# Films that contain oxygen: surface energy, mean nearest-neighbour distance and band gap

We ran vdW-DF calculations in SIESTA for 6 films that contain oxygen. The table shows the resulting surface energy, mean nearest-neighbour distance and band gap.

| crystal | crystal structure | film | surface energy (J/m²) | mean nearest-neighbour distance (Å) | band gap (eV) |
|---|---|---|---|---|---|
| MgO(001) | rock salt | 8.5 Å | 1.071 | 2.15 | 3.7 |
| ZrO2(100) | P4_2/nmc | 7.2 Å | 1.074 | 2.04 | 3.4 |
| Mg2ZnCdO4(11-20) | R3m | 4.7 Å | 1.635 | 1.99 | 1.0 |
| IrO2(001) | rutile | 8.0 Å | 2.520 | 1.95 | 0.0 |
| ZnWO4(001) | P2/c | 5.0 Å | 0.637 | 1.83 | 3.8 |
| SiO2(0001) | P3_221 | 9.2 Å | 2.371 | 1.62 | 3.6 |

The surface energy is highest for IrO2(001) (2.520 J/m²) and lowest for ZnWO4(001) (0.637 J/m²). As a rule, a larger band gap comes with a lower surface energy. There may be exceptions. Take SiO2(0001) and ZrO2(100). The band gap of SiO2(0001) is larger (3.6 eV vs. 3.4 eV), but its surface energy is higher (2.371 J/m² vs. 1.074 J/m²). This goes against the trend.